The table below lists the band gaps of 9 crystals of space group P6_3/mmc that contain oxygen, as calculated with WC in FLEUR. These calculations start from structures relaxed in a preceding step with r2SCAN. No calculation is needed for the mean atomic mass, since it follows from the formula alone.

\begin{tabular}{lrr}
\hline
crystal & mean atomic mass (u) & band gap (eV) \\
\hline
LiLaO2 & 44.5 & 3.11 \\
AlAgO2 & 41.7 & 1.48 \\
BaCoO3 & 48.9 & 0.00 \\
Cs3AgO & 104.5 & 1.45 \\
SrMnO3 & 38.1 & 0.00 \\
YAgO2 & 57.2 & 2.47 \\
LaCuO2 & 58.6 & 2.43 \\
LaAgO2 & 69.7 & 2.87 \\
Cs3CuO & 95.7 & 1.49 \\
\hline
\end{tabular}

The band gap gives little indication of the mean atomic mass here, since the two do not follow each other in any clear way.